Minimum direct gaps of crystals of two elements

Below are the minimum direct gaps of 8 crystals of two elements. We calculated them with HSE06, using Quantum ESPRESSO. The calculations used structures already relaxed with a different method, PBE. Bear in mind that the mean atomic mass is not a computed value. The formula fixes it.

```
crystal    structure  minimum direct gap (eV)  mean atomic mass (u)
CuI      zinc blende                    2.679                    95
BaS        NiAs type                    3.272                    85
BaS         P6_3/mmc                    3.520                    85
MgO         P6_3/mmc                    4.829                    20
CdF2        fluorite                    5.340                    50
LaCl3         P6_3/m                    5.759                    61
LiBr       rock salt                    5.987                    43
SrF2        fluorite                    8.972                    42
```

The largest minimum direct gap belongs to SrF2, with 8.972 eV. The smallest minimum direct gap belongs to CuI, with 2.679 eV. Here mean atomic mass and minimum direct gap mostly move in opposite directions. A higher mean atomic mass usually comes with a smaller minimum direct gap. Compare LaCl3 and MgO. LaCl3 has the higher mean atomic mass, 61 u against 20 u. But its minimum direct gap, 5.759 eV, is larger than the 4.829 eV of MgO.